## Crystals of space group P4/mmm: calculated mean nearest-neighbour distance and density

The values in the table were obtained from MACE-MPA-0 calculations in MACE and cover the mean nearest-neighbour distance and density of 10 crystals of space group P4/mmm. The mean atomic mass in the table was not a result of the calculations but followed from the formula of each crystal.

| crystal | mean atomic mass (u) | mean nearest-neighbour distance (Å) | density (g/cm³) |
|---|---|---|---|
| FeNiPt2 | 126.17 | 2.671 | 15.204 |
| Sb | 121.76 | 3.106 | 6.747 |
| CdCuPb2O4 | 81.79 | 2.135 | 7.976 |
| YBi2BrO4 | 81.35 | 2.431 | 7.562 |
| Fe5Co4Pt | 71.00 | 2.490 | 9.694 |
| La2AlGaS6 | 56.69 | 2.531 | 4.530 |
| ScAlAs2 | 55.45 | 2.698 | 4.634 |
| Ba2NbAsO6 | 53.85 | 2.201 | 6.085 |
| K2WCl2F4 | 45.44 | 2.531 | 3.467 |
| MnAl2Co | 41.96 | 2.511 | 5.717 |

Of the crystals in the table, FeNiPt2 had the highest density, at 15.204 g/cm³, and K2WCl2F4 the lowest density, at 3.467 g/cm³. Crystals with a higher mean atomic mass mostly had a higher density as well. Comparing Sb with Fe5Co4Pt went against the tendency: the mean atomic mass of Sb was higher (121.76 u against 71.00 u), yet its density was lower (6.747 g/cm³ against 9.694 g/cm³). Since density is mean atomic mass over volume per atom, the larger volume per atom of Sb (29.967 Å³, compared with 12.163 Å³ for Fe5Co4Pt) made it the less dense of the two despite its heavier atoms.